Debye temperature, Poisson's ratio and volume per atom for crystals of space group P6/mmm that contain nickel: calculated values

We computed Debye temperature, Poisson's ratio and volume per atom with PET-OMat-S in UPET for 8 crystals of space group P6/mmm that contain nickel, and the table gives the results.

```
crystal   elastic Debye temperature (K)  Poisson's ratio  volume per atom (Å³)
ScNi3B2                           623.2            0.275                10.451
GdCo3Ni2                          352.3            0.309                13.803
LaNi3Sn2                          294.3            0.307                18.699
FeNiSn2                           304.5            0.292                17.805
ThNi5                             354.5            0.312                13.937
FeNiGe2                           407.0            0.281                14.365
SrNi5                             375.4            0.291                14.378
In2Ni3Au                          250.7            0.350                17.193
```

There is a clear tendency in the table for a higher Debye temperature to come with a lower Poisson's ratio. The tendency does not hold for ThNi5 and LaNi3Sn2. The Debye temperature is 354.5 K for ThNi5 and 294.3 K for LaNi3Sn2, while the Poisson's ratio is 0.312 and 0.307 respectively, so the Poisson's ratio of ThNi5 is higher. At one end of the Poisson's ratio range we find In2Ni3Au with 0.350, and at the other end ScNi3B2 with 0.275.